# Calculated electron affinity and mean nearest-neighbour distance of films that contain silver

The table collects r2SCAN results from VASP for the electron affinity and mean nearest-neighbour distance of 11 films that contain silver.

```json
[
  {"crystal": "InAgSe2(11-20)", "crystal structure": "P3m1", "film": "8.6 Å", "electron affinity (eV)": 4.64, "mean nearest-neighbour distance (Å)": 2.5617},
  {"crystal": "BaAg2SnS4(010)", "crystal structure": "I222", "film": "7.1 Å", "electron affinity (eV)": 3.88, "mean nearest-neighbour distance (Å)": 2.5038},
  {"crystal": "Ag2CO3(001)", "crystal structure": "P2_1/m", "film": "9.8 Å", "electron affinity (eV)": 4.98, "mean nearest-neighbour distance (Å)": 1.5728},
  {"crystal": "Ag2O(111)", "crystal structure": "Pn-3m", "film": "5.4 Å", "electron affinity (eV)": 4.56, "mean nearest-neighbour distance (Å)": 2.0626},
  {"crystal": "AgReO4(001)", "crystal structure": "I4_1/a", "film": "5.8 Å", "electron affinity (eV)": 5.09, "mean nearest-neighbour distance (Å)": 1.8609},
  {"crystal": "InAgS2(110)", "crystal structure": "I-42d", "film": "8.4 Å", "electron affinity (eV)": 4.48, "mean nearest-neighbour distance (Å)": 2.4412},
  {"crystal": "AlAgO2(010)", "crystal structure": "Pna2_1", "film": "6.9 Å", "electron affinity (eV)": 4.72, "mean nearest-neighbour distance (Å)": 1.8544},
  {"crystal": "ZnInAgTe3(010)", "crystal structure": "Cm", "film": "4.5 Å", "electron affinity (eV)": 3.58, "mean nearest-neighbour distance (Å)": 2.6350},
  {"crystal": "CdAg2SiTe4(100)", "crystal structure": "I-42m", "film": "9.4 Å", "electron affinity (eV)": 4.71, "mean nearest-neighbour distance (Å)": 2.6052},
  {"crystal": "KAgBr2(10-10)", "crystal structure": "P-3m1", "film": "7.3 Å", "electron affinity (eV)": 2.82, "mean nearest-neighbour distance (Å)": 2.9253},
  {"crystal": "LuAgSe2(001)", "crystal structure": "P2_12_12_1", "film": "20.1 Å", "electron affinity (eV)": 4.43, "mean nearest-neighbour distance (Å)": 2.6740}
]
```

In most cases, the crystal with the larger mean nearest-neighbour distance has the smaller electron affinity. Compared with InAgS2(110), CdAg2SiTe4(100) has a larger mean nearest-neighbour distance (2.6052 Å against 2.4412 Å) but a larger electron affinity (4.71 eV against 4.48 eV), contrary to the trend.